## Calculated volume per atom and density of crystals of two elements

This table covers 7 crystals of two elements. For each crystal it gives the volume per atom and density. The values come from calculations with PBEsol in VASP.

```
crystal  structure  volume per atom (Å³)  density (g/cm³)
CdAg3         Pnnm                17.341             10.4
BaO2      fluorite                18.592              5.0
AlRu3        Pm-3n                13.737             10.0
PtSi     NiAs type                15.668             11.8
Cd2Co         Fddd                17.084              9.2
Pd5Pt3      I4/mmm                14.673             15.8
Si3Bi        Im-3m                20.394              6.0
```

Crystals with a higher density mostly have a smaller volume per atom. The tendency does not hold for PtSi and AlRu3. The density of PtSi is 11.8 g/cm³, that of AlRu3 is 10.0 g/cm³. The volume per atom of PtSi is 15.668 Å³, that of AlRu3 is 13.737 Å³, so it is larger for PtSi. PtSi has the larger volume per atom. Still, it is the denser of the two. Its atoms are heavier on average, 111.58 u against 82.55 u for AlRu3. Density is mean atomic mass over volume per atom, so this explains the result.